The table lists band gap and effective hole mass for 7 crystals of space group Cm, calculated with WC in SIESTA 5.4.2. Geometry relaxation was done separately, with PBEsol. Mean atomic mass: from the formula, not from the calculations.

```
crystal     mean atomic mass (u)  band gap (eV)  hole mass (mₑ)
Y2SiGeO7                    35.5           4.48             2.9
Al3InO6                     29.2           3.06             2.9
Sc3AlGa2N6                  32.1           2.73             0.8
ScAl6InN8                   27.1           2.65             2.1
ZrTi2Pb3O9                  63.5           2.08             0.5
Sc3AlGaBN6                  27.2           1.86             0.7
Mg4Pb4SeS7                  76.8           1.31             0.4
```

Crystals that contain oxygen (3 of them) average 2.1 mₑ in effective hole mass. The remaining crystals average 1.0 mₑ. Crystals with a larger band gap mostly have a larger effective hole mass as well. Sc3AlGa2N6 and ScAl6InN8 depart from this. The band gap of Sc3AlGa2N6 is larger (2.73 eV against 2.65 eV), but its effective hole mass is smaller (0.8 mₑ against 2.1 mₑ). As is usual for WC, the band gaps here are likely smaller than measured ones.